**Computed elastic constant C11, Debye temperature, elastic constant C33 and elastic constant C13 for a set of crystals that contain tantalum**

This table lists 12 crystals that contain tantalum together with their elastic constant C11, Debye temperature, elastic constant C33 and elastic constant C13, each computed with PET-MAD-S 1.6 as implemented in UPET.

```
crystal    structure  C11 (GPa)  elastic Debye temperature (K)  C33 (GPa)  C13 (GPa)
HfTaNb2N4      P-6m2        498                            594      572.0         85
ZrTaNb2N4      P-6m2        480                            634      550.1         89
Ta2NbN3          P-6        475                            548      597.9        116
TiTaNbC3        I4mm        466                            646      574.6         75
HfTa2MoC4        R3m        449                            506      393.8        179
Ta2C           P-31m        423                            420      428.4        183
Ta8C5           R-3m        418                            415      425.3        161
HfTa2N3        P-3m1        380                            391      357.7        209
YTaC2           R-3m        359                            545      375.7        107
TaNbN           P31m        348                            403      330.1        187
ZrTaB2          R-3m        321                            502      312.3        114
TiTaAlRh        P4mm        280                            333      204.7        127
```

The highest elastic constant C13 in the table belongs to HfTa2N3 (209 GPa), and the lowest to TiTaNbC3 (75 GPa). In broad terms, the elastic constant C13 tends to be lower where the Debye temperature is higher. Comparing Ta2C with TiTaAlRh illustrates a departure from the trend. With a Debye temperature of 420 K against 333 K, Ta2C might be expected to follow the pattern, yet its elastic constant C13 of 183 GPa is higher than the 127 GPa found for TiTaAlRh. The mean elastic constant C13 is 110 GPa for the 5 crystals that contain niobium and 154 GPa for all others. The Debye temperature of HfTa2MoC4 (506 K) is very close to that of ZrTaB2 (502 K), whereas their elastic constants C13 are distinctly different, at 179 GPa and 114 GPa respectively.